**Band gap and mean nearest-neighbour distance for a set of crystals of space group C222**

This table collects calculated band gap and mean nearest-neighbour distance for 8 crystals of space group C222. The calculations were carried out in SIESTA with PBE. It should be said that the mean atomic mass is taken from the formula and is not an output of the calculations.

| crystal | band gap (eV) | mean atomic mass (u) | mean nearest-neighbour distance (Å) |
|---|---|---|---|
| Si2Ge3Pb | 0.000 | 80.2 | 2.5131 |
| ZrTaW2Si8 | 0.000 | 72.0 | 2.5450 |
| Ta2NbSi6 | 0.000 | 69.3 | 2.5894 |
| Al6BiSbAs4 | 0.806 | 66.0 | 2.5538 |
| HfSi2O6 | 4.987 | 36.7 | 1.6707 |
| Ti8CN3 | 0.000 | 36.4 | 2.0693 |
| ZrSi2O6 | 5.083 | 27.0 | 1.6737 |
| TiSi2O6 | 4.125 | 22.2 | 1.6568 |

In most cases a larger band gap goes with a lower mean atomic mass. One exception concerns Al6BiSbAs4 and Ti8CN3. The band gap is larger for Al6BiSbAs4 (0.806 eV) than for Ti8CN3 (0.000 eV), while the mean atomic mass of Al6BiSbAs4, at 66.0 u, is higher than that of Ti8CN3, at 36.4 u.